Comparing volume per atom and formation energy across crystals that contain tungsten

The following table covers 10 crystals that contain tungsten. It shows their calculated volume per atom and formation energy, obtained with r2SCAN in VASP. Keep in mind that the mean atomic mass is fixed by the formula. It is not an outcome of the calculations.

| crystal | volume per atom (Å³) | mean atomic mass (u) | formation energy (eV/atom) |
|---|---|---|---|
| ZrWMoN3 (Cmc2_1) | 10.80 | 69 | -0.81 |
| ZrTiW2C4 (C2/m) | 10.93 | 69 | -0.53 |
| NbW3 (R-3m) | 16.35 | 161 | -0.06 |
| TaW2Mo2 (C2/m) | 16.21 | 148 | -0.08 |
| Ta3NbW2C6 (P-62m) | 11.16 | 90 | -0.24 |
| Ag3Ir3W4Mo2 (Pm) | 15.45 | 152 | 0.25 |
| NbWSi2C4 (P3m1) | 11.86 | 48 | 0.04 |
| ZrWN (P4/nmm) | 14.47 | 96 | -0.23 |
| WMoSe6 (P4mm) | 34.84 | 94 | 0.08 |
| W2Si3Ge (P2/m) | 13.84 | 87 | -0.18 |

Of all the crystals here, WMoSe6 has the largest volume per atom, with 34.84 Å³. The smallest volume per atom is found for ZrWMoN3, with 10.80 Å³. On the whole, a larger volume per atom goes with a higher formation energy in this table. A few crystals may not follow this.

NbW3 and Ag3Ir3W4Mo2 go against this tendency. NbW3 has the larger volume per atom of the two (16.35 Å³ and 15.45 Å³), but its formation energy of -0.06 eV/atom is lower than that of Ag3Ir3W4Mo2, which is 0.25 eV/atom. Of the crystals in the table, 4 contain molybdenum. These have a mean volume per atom of 19.33 Å³. The other crystals have a mean of 13.10 Å³.